## Point defects in crystals that contain nitrogen: computed distance to the site's neighbours and change in volume per atom

Below you find the distance to the site's neighbours and change in volume per atom for 10 point defects in crystals that contain nitrogen. The numbers are calculated values. We used r2SCAN in VASP.

\begin{tabular}{lrrrr}
\hline
crystal & crystal structure & defect & mean distance to neighbours (Å) & change in volume (\%) \\
\hline
HfSi2N4 & Imma & 12.5\% Sb & 2.111 & 7.4 \\
V2CN & P4/mmm & 25\% B & 2.128 & 1.0 \\
TiNb7N8 & Pmm2 & 14.3\% Ta & 2.198 & 0.0 \\
Al5GaAs3N3 & P3m1 & 20\% Hg & 2.246 & 6.6 \\
Sc4AlN5 & Immm & 10\% O & 2.263 & -0.3 \\
TaBiSN2 & P-6m2 & 25\% Pb & 2.397 & 0.8 \\
Hf3N4 & I-43d & Y-doped, cell of 28 atoms & 2.406 & 1.7 \\
BaHfN2 & P4/nmm & P-doped, cell of 32 atoms & 2.421 & 3.5 \\
Hf3NbN4 & Pm-3m & 6.25\% Se & 2.536 & 4.8 \\
Ti4AlN3 & P6\_3/mmc & 25\% Ga & 2.877 & -0.2 \\
\hline
\end{tabular}

There is no clear link between the change in volume per atom and the distance to the site's neighbours here. The 4 crystals that contain hafnium have a mean change in volume per atom of 4.3 %. For the others the mean is 1.3 %. Of all crystals here, HfSi2N4 with 12.5% Sb has the largest change in volume per atom: 7.4 %. Sc4AlN5 with 10% O has the smallest change in volume per atom: -0.3 %.